# Films that contain lanthanum: work function and density of states near the Fermi level

Listed below are the work function and density of states near the Fermi level of 14 films that contain lanthanum. All values were calculated with PBEsol using SIESTA. The calculations were based on structures previously relaxed with r2SCAN.

\begin{tabular}{lrrrr}
\hline
crystal & crystal structure & film & work function (eV) & DOS within 0.2 eV of the Fermi level (states/eV per atom) \\
\hline
LaTiO3(100) & Pnma & 5.6 Å & 2.2 & 0.526 \\
La2CoCuO6(11-20) & R-3 & 8.2 Å & 5.2 & 0.626 \\
LaInPt(10-10) & P-62m & 19.8 Å & 2.5 & 0.766 \\
LaSi(001) & Pnma & 12.0 Å & 2.4 & 0.974 \\
LaAu2(10-11) & P6/mmm & 5.4 Å & 3.1 & 0.605 \\
La2Ni2Sn(100) & P4/mbm & 3.7 Å & 1.8 & 1.067 \\
LaCuAuGe2(100) & I-4m2 & 6.4 Å & 3.8 & 0.562 \\
LaPd2Sb2(100) & P4/nmm & 9.3 Å & 4.0 & 0.556 \\
KLaNb2O6(100) & I-42m & 5.6 Å & 2.7 & 0.495 \\
LaC2(110) & I4/mmm & 11.0 Å & 2.3 & 0.363 \\
LaBi(001) & rock salt & 13.1 Å & 3.5 & 0.122 \\
LaNi2As2(101) & I4/mmm & 11.4 Å & 4.4 & 0.745 \\
LaPt2Si2(110) & P4/nmm & 8.5 Å & 3.8 & 0.331 \\
LaBC(100) & I4mm & 6.0 Å & 3.3 & 0.560 \\
\hline
\end{tabular}

The work function ranges from 1.8 eV for La2Ni2Sn(100) to 5.2 eV for La2CoCuO6(11-20). For these crystals, the density of states near the Fermi level shows no clear dependence on the work function.